### Table of maximum shift of a host atom and outward shift of the neighbours for silicon vacancies in crystals that contain germanium

Here are 8 silicon vacancies in crystals that contain germanium. The maximum shift of a host atom and outward shift of the neighbours in each row come from MACE-MPA-0 calculations run in MACE 0.3.16.

| crystal | crystal structure | defect | max. shift of a host atom (Å) | mean outward shift of neighbours (Å) |
|---|---|---|---|---|
| Si4GeC3 | Amm2 | Si vacancy (next to 2 C), cell of 31 atoms | 0.4 | 0.099 |
| Si7Ge3 | R3m | Si vacancy (site 2 of 7), cell of 29 atoms | 2.0 | -0.537 |
| Pt2SiGe | P2_1/m | Si vacancy, cell of 31 atoms | 0.1 | 0.016 |
| Si13Ge3 | Cm | Si vacancy (site 2 of 13), cell of 31 atoms | 0.5 | -0.259 |
| Ge2SiN4 | R3m | Si vacancy (4-fold site), cell of 27 atoms | 0.2 | 0.152 |
| SiGe2Sn | R3m | Si vacancy, cell of 27 atoms | 2.0 | -0.522 |
| Si5Ge | Cmc2_1 | Si vacancy (site 2 of 5), cell of 35 atoms | 0.4 | -0.202 |
| Si2Ge3Sn | P3m1 | Si vacancy (site 2 of 2), cell of 23 atoms | 0.4 | -0.238 |

Crystals with a larger outward shift of the neighbours mostly have a smaller maximum shift of a host atom. Compare the Si vacancy in Si4GeC3 and the Si vacancy in Pt2SiGe. The outward shift of the neighbours of the Si vacancy in Si4GeC3 is larger, 0.099 Å against 0.016 Å, but its maximum shift of a host atom is larger: 0.4 Å against 0.1 Å. The outward shift of the neighbours ranges from -0.537 Å for the Si vacancy in Si7Ge3 up to 0.152 Å for the Si vacancy in Ge2SiN4.